Using MACE 0.3.16 with MACE-MPA-0, the lattice parameter a and formation energy were calculated for 6 crystals of space group P4/mbm that contain germanium. The table below shows what came out. We should keep in mind that the mean atomic mass is not a calculated result. It is simply read off from the formula.

```json
[
  {"crystal": "FeGePb", "a (Å)": 6.390, "mean atomic mass (u)": 111.9, "formation energy (eV/atom)": 0.256},
  {"crystal": "Zn3Ge2", "a (Å)": 6.708, "mean atomic mass (u)": 68.3, "formation energy (eV/atom)": 0.212},
  {"crystal": "Al3Ge2", "a (Å)": 7.632, "mean atomic mass (u)": 45.2, "formation energy (eV/atom)": 0.164},
  {"crystal": "Ga3Ge2", "a (Å)": 7.181, "mean atomic mass (u)": 70.9, "formation energy (eV/atom)": 0.146},
  {"crystal": "Hf3Ge2", "a (Å)": 7.119, "mean atomic mass (u)": 136.1, "formation energy (eV/atom)": -0.706},
  {"crystal": "CsGeI3", "a (Å)": 8.520, "mean atomic mass (u)": 117.2, "formation energy (eV/atom)": -0.985}
]
```

Of all the crystals in the table, CsGeI3 has the largest lattice parameter a, at 8.520 Å, and FeGePb has the smallest lattice parameter a, at 6.390 Å. In this table, a larger lattice parameter a mostly comes with a lower formation energy. We should read this as a tendency, since not every pair of crystals follows it. One exception is given by Al3Ge2 and Hf3Ge2, with values of lattice parameter a of 7.632 Å and 7.119 Å and values of formation energy of 0.164 eV/atom and -0.706 eV/atom. Here the crystal with the larger lattice parameter a, Al3Ge2, has the higher formation energy. Ga3Ge2 and Hf3Ge2 have nearly the same lattice parameter a, 7.181 Å and 7.119 Å, but their formation energy differs clearly: 0.146 eV/atom against -0.706 eV/atom.